Films with (010) faces and their calculated density of states near the Fermi level and work function

The table below lists the density of states near the Fermi level and work function of 9 films with (010) faces. All values were calculated with AM05 in SIESTA. The geometries come from a prior relaxation with PBE, a method other than the one used for the properties.

| crystal | crystal structure | film | DOS within 0.2 eV of the Fermi level (states/eV per atom) | work function (eV) |
|---|---|---|---|---|
| WMoSi4(010) | Cmmm | 11.8 Å | 0.422 | 4.4 |
| AlNiCu(010) | Imm2 | 5.0 Å | 0.501 | 4.2 |
| CoNiSiGe(010) | Pmc2_1 | 5.9 Å | 0.535 | 3.9 |
| Hf2TaNbC4(010) | C2/m | 4.8 Å | 0.552 | 3.5 |
| HfCo2WSi2(010) | Pmc2_1 | 14.1 Å | 0.710 | 3.5 |
| TiSi2(010) | Fddd | 4.1 Å | 0.775 | 4.2 |
| NbMo(010) | Cmmm | 18.4 Å | 0.787 | 4.1 |
| Ti2AlSi(010) | – | 7 Å, Al at the surface | 0.908 | 3.9 |
| TiTaSi4(010) | Amm2 | 3.6 Å | 0.984 | 4.5 |

The work function and the density of states near the Fermi level show no clear relation in this table.